Below are calculated values of the distance to the site's neighbours, density of states near the Fermi level and substitution energy for 8 point defects in crystals that contain nitrogen. The method is PBEsol, and the program is the unnamed code.

| crystal | crystal structure | defect | mean distance to neighbours (Å) | DOS within 0.4 eV of the Fermi level (states/eV per atom) | substitution energy (eV) |
|---|---|---|---|---|---|
| Co3CuN | Pm-3m | B-doped, cell of 40 atoms | 1.87 | 1.10 | 1.1 |
| CrMo3N4 | P-3m1 | Co-doped, cell of 32 atoms | 2.09 | 0.48 | 1.3 |
| CrW2MoN4 | Cm | C-doped, cell of 24 atoms | 2.10 | 0.57 | 0.4 |
| ZrHfTiN3 | Imm2 | C-doped, cell of 30 atoms | 2.20 | 0.37 | 1.7 |
| Zr3NbC2N2 | R-3m | W-doped, cell of 32 atoms | 2.22 | 0.31 | 1.3 |
| ZrHfN2 | Pm | B-doped, cell of 24 atoms | 2.28 | 0.29 | 2.3 |
| TaNb5N6 | Cm | Bi-doped, cell of 36 atoms | 2.40 | 0.25 | 6.4 |
| Zr2CN | R-3m | Si-doped, cell of 32 atoms | 2.46 | 0.29 | 3.1 |

As a tendency, the density of states near the Fermi level is lower in crystals whose substitution energy is higher. This does not hold for every pair. B-doped Co3CuN does not fit the pattern when set beside C-doped CrW2MoN4. Its substitution energy is higher (1.1 eV against 0.4 eV). Its density of states near the Fermi level is higher (1.10 states/eV per atom against 0.57 states/eV per atom). The substitution energy of Bi-doped TaNb5N6 is 6.4 eV, the highest in the table. The substitution energy of C-doped CrW2MoN4 is 0.4 eV, the lowest. All defects here carry no charge. The energies refer to exchange of atoms with the pure elements.